The table below lists the band gaps of 8 crystals that contain zinc, calculated with LAK in VASP 6.6.1. The mean atomic mass needs no calculation, since it follows from the formula alone.

| crystal | structure | band gap (eV) | mean atomic mass (u) |
|---|---|---|---|
| Zn3As2 | Pn-3m | 0.0 | 69.2 |
| ZnAl | R-3m | 0.0 | 46.2 |
| ZnSnN2 | Pmn2_1 | 0.0 | 53.0 |
| ZnAl3 | Cu3Au type | 0.0 | 36.6 |
| ZnCu2GeS4 | I-42m | 0.9 | 49.2 |
| ZnTe | P6_422 | 1.0 | 96.5 |
| ZnSe | zinc blende | 2.1 | 72.2 |
| Mg3ZnO4 | Pmmm | 3.9 | 25.3 |

Knowing the mean atomic mass of a crystal in this table tells us little about its band gap.